**Minimum direct gap, electron affinity and ionisation energy of films that contain oxygen**

The table below lists the minimum direct gap, electron affinity and ionisation energy of 11 films that contain oxygen. All values were calculated with LDA in GPAW. These calculations did not relax the structures themselves. The structures had already been relaxed with r2SCAN.

| crystal | crystal structure | film | minimum direct gap (eV) | electron affinity (eV) | ionisation energy (eV) |
|---|---|---|---|---|---|
| ZnO(110) | zinc blende | 9.7 Å | 1.116 | 5.15 | 6.26 |
| GeO2(100) | rutile | 8.9 Å | 2.184 | 6.46 | 8.65 |
| HfSnO4(001) | P2_1/c | 5.3 Å | 2.330 | 4.81 | 7.14 |
| SiGeO4(010) | Cmmm | 6.1 Å | 2.492 | 5.63 | 8.12 |
| BSbO4(100) | I-4 | 7.2 Å | 2.788 | 4.11 | 6.75 |
| Al2SiGeO7(010) | Cm | 7.8 Å | 2.824 | 4.79 | 7.54 |
| Ga2O3(0001) | R-3c | 11.2 Å | 2.827 | 4.23 | 7.01 |
| MgO(11-20) | wurtzite | 16.5 Å | 3.104 | 2.90 | 6.00 |
| HfO2(001) | P4_2/mnm | 9.6 Å | 3.909 | 2.42 | 6.29 |
| CsClO4(001) | F-43m | 16.2 Å | 5.398 | 1.91 | 7.30 |
| SiO2(100) | P4_12_12 | 5.0 Å | 6.152 | 2.49 | 8.60 |

- In this table, a larger minimum direct gap mostly comes with a smaller electron affinity. We should read this as a tendency, since not every pair of crystals follows it.
- GeO2(100) does not follow this pattern. Its minimum direct gap of 2.184 eV is larger than the 1.116 eV of ZnO(110), yet its electron affinity, 6.46 eV, is larger than that of ZnO(110) (5.15 eV).
- Taking the mean electron affinity over the 3 crystals that contain germanium gives 5.63 eV. For the remaining crystals, the mean is 3.50 eV.
- Of all the crystals in the table, GeO2(100) has the largest electron affinity, at 6.46 eV, and CsClO4(001) has the smallest electron affinity, at 1.91 eV.